The unnamed code was used to compute the density of states near the Fermi level and change in volume per atom of 11 rhodium-doped crystals with PBEsol. The table collects the results.

```
crystal  crystal structure                      defect  DOS within 0.4 eV of the Fermi level (states/eV per atom)  change in volume (%)
Ge                 diamond  Rh-doped, cell of 32 atoms                                                        0.2                −0.582
NiSi2             fluorite  Rh-doped, cell of 48 atoms                                                        0.3                −0.198
WSi2                I4/mmm  Rh-doped, cell of 48 atoms                                                        0.3                 0.578
TaC              rock salt  Rh-doped, cell of 32 atoms                                                        0.4                −0.295
Au5Sn                  R32  Rh-doped, cell of 24 atoms                                                        0.4                −2.163
MoN               P6_3/mmc  Rh-doped, cell of 32 atoms                                                        0.4                 0.347
WN                 WC type  Rh-doped, cell of 36 atoms                                                        0.4                 0.444
VO2               P4_2/mnm  Rh-doped, cell of 24 atoms                                                        0.5                 0.853
PdSe2                 Pa-3  Rh-doped, cell of 24 atoms                                                        0.6                −1.000
Co                     fcc  Rh-doped, cell of 27 atoms                                                        1.1                 1.471
Ti                     hcp  Rh-doped, cell of 36 atoms                                                        1.3                −0.849
```

Knowing the density of states near the Fermi level of a crystal in this table tells you little about its change in volume per atom.